**Table of densities of states near the Fermi level for crystals that contain nickel**

OFR2 calculations in VASP 6.6.1 give the densities of states near the Fermi level shown below for 15 crystals that contain nickel. Relaxation of the structures was done earlier with r2SCAN. Mean atomic masses come directly from the formulas, not from the calculations.

| crystal | structure | mean atomic mass (u) | DOS within 0.2 eV of the Fermi level (states/eV per atom) |
|---|---|---|---|
| Ta2Ni3 | P4/nmm | 107.60 | 0.475 |
| Nb2Ni | I4/mcm | 81.50 | 1.167 |
| FeCo4Ni4 | I4/mmm | 58.48 | 1.013 |
| FeNi3 | Cu3Au type | 57.98 | 0.706 |
| In4NiAu | P4/mmm | 119.16 | 0.379 |
| Nb2VNi | Ama2 | 73.86 | 1.343 |
| NbNi3 | P6_3/mmc | 67.25 | 0.561 |
| Fe7Ni | Fm-3m | 56.20 | 1.113 |
| NiPdGe2 | P2_1/m | 77.59 | 0.343 |
| Ni4Ru5 | I4/mmm | 82.24 | 1.160 |
| Ni4Mo | I4/m | 66.14 | 1.033 |
| Ni7W | Fm-3m | 74.34 | 0.980 |
| Co5Ni4 | I4/mmm | 58.83 | 1.009 |
| ZrNi2Si2 | I4/mmm | 52.96 | 0.577 |
| Ni4Ir5 | I4/mmm | 132.87 | 1.416 |

Across these crystals, the mean atomic mass says little about the density of states near the Fermi level. Similar mean atomic mass, different density of states near the Fermi level: NbNi3 has 67.25 u and 0.561 states/eV per atom, Ni4Mo has 66.14 u and 1.033 states/eV per atom. The density of states near the Fermi level spans from 0.343 states/eV per atom for NiPdGe2 to 1.416 states/eV per atom for Ni4Ir5.